The table below lists the density and mean nearest-neighbour distance of 12 crystals that contain ruthenium, calculated with PBEsol in GPAW. The column for mean atomic mass requires no calculation, since it is determined by the chemical formula.

```
crystal              density (g/cm³)  mean nearest-neighbour distance (Å)  mean atomic mass (u)
Ru2BiAsO6 (R3)                 8.380                                 2.03                 58.20
RuAs (Pnma)                    9.787                                 2.45                 88.00
BaSrLaRuO6 (R3)                6.213                                 2.13                 56.09
Ru4Ge3Sn (R3)                 10.383                                 2.49                 92.61
LaRu3Ge2 (P6/mmm)              9.475                                 2.61                 97.90
AlGaRu (Fdd2)                  7.921                                 2.56                 65.92
La2Ru6Si3Ge (P-6m2)            8.693                                 2.56                 86.76
RhRu3N (Pm-3m)                11.323                                 2.14                 84.03
La2AlRuO6 (P4/mmm)             7.285                                 2.06                 50.19
Ni2PdRuSi4 (Pm)                7.007                                 2.34                 54.65
RuTeSe (P2_13)                 8.809                                 2.54                102.55
Co3Ru (P-6m2)                 10.245                                 2.46                 69.47
```

The largest mean nearest-neighbour distance in the table belongs to LaRu3Ge2 (2.61 Å), whereas the smallest mean nearest-neighbour distance is found for Ru2BiAsO6 (2.03 Å). Ordering the crystals by mean atomic mass shows that the mean nearest-neighbour distance mostly follows. Those with a higher mean atomic mass usually have a larger mean nearest-neighbour distance. The trend does not hold for all pairs. The mean atomic mass of RuAs is higher than that of AlGaRu (88.00 u against 65.92 u), but its mean nearest-neighbour distance is smaller (2.45 Å against 2.56 Å).

The results say nothing about whether every crystal listed can be produced. Some of them are known only from calculations.